This table holds calculated longitudinal speed of sound and transverse speed of sound for 14 crystals that contain nickel. The method is PET-OMat-S, the program UPET. The mean atomic mass is not a calculated result but follows from the formula.

| crystal | structure | longitudinal speed of sound (km/s) | mean atomic mass (u) | transverse speed of sound (km/s) |
|---|---|---|---|---|
| In2NiAg | C2/m | 3.73 | 99.05 | 1.8 |
| MnInNiCu | P4/nmm | 4.35 | 73.00 | 1.9 |
| Mg4CoNiIr10B4 | P4/m | 4.95 | 109.01 | 2.6 |
| Fe2CoNi2Pd3 | Amm2 | 5.15 | 75.91 | 2.8 |
| Li4NiRu3O8 | R-3m | 5.40 | 32.35 | 2.8 |
| MnNi6Pt | Fm-3m | 5.48 | 75.27 | 2.9 |
| CdNi3N | Pm-3m | 5.54 | 60.50 | 2.7 |
| NiIrRu2 | P3m1 | 5.63 | 113.26 | 3.0 |
| Al3FeNi3Ag | P4mm | 5.76 | 52.59 | 3.0 |
| ScNi2 | cubic Laves | 5.91 | 54.11 | 3.1 |
| NiF2 | P4_2/mnm | 6.05 | 32.23 | 3.1 |
| Ni2Mo | Immm | 6.06 | 71.11 | 3.2 |
| Ni3Ru2Si10 | Immm | 6.35 | 43.94 | 2.8 |
| Al9CoNi5 | R3 | 7.11 | 39.68 | 4.1 |

Transverse speed of sound and longitudinal speed of sound tend to rise together, with a higher transverse speed of sound mostly paired with a higher longitudinal speed of sound. Exceptions exist. For NiIrRu2, the transverse speed of sound is 3.0 km/s and the longitudinal speed of sound 5.63 km/s, for Ni3Ru2Si10 they are 2.8 km/s and 6.35 km/s, so the transverse speed of sound of NiIrRu2 is higher while its longitudinal speed of sound is lower. Fe2CoNi2Pd3 and CdNi3N also run against the tendency, since the transverse speed of sound is higher for Fe2CoNi2Pd3 (2.8 km/s against 2.7 km/s) but the longitudinal speed of sound of Fe2CoNi2Pd3 (5.15 km/s) is lower than that of CdNi3N (5.54 km/s).